Crystals of three elements: computed degree of spin polarisation near the Fermi level and mean nearest-neighbour distance

Below you find the degree of spin polarisation near the Fermi level and mean nearest-neighbour distance for 7 crystals of three elements. The numbers are calculated values. We used r2SCAN in the unnamed code.

| crystal | structure | degree of spin polarisation (%) | mean nearest-neighbour distance (Å) |
|---|---|---|---|
| LaFeO3 | R-3c | 17.6 | 2.0884 |
| CdCoO2 | P4/nmm | 96.5 | 2.0777 |
| KDyTe2 | R-3m | 86.6 | 3.2200 |
| Nd2CuO4 | I4/mmm | 93.5 | 2.1650 |
| Gd2CuO4 | I4/mmm | 4.1 | 2.1298 |
| SrRuO3 | I4/mcm | 90.8 | 2.0988 |
| Er3InN | Pm-3m | 83.4 | 2.5822 |

Sort the crystals by the mean nearest-neighbour distance, and the degree of spin polarisation near the Fermi level shows no clear pattern.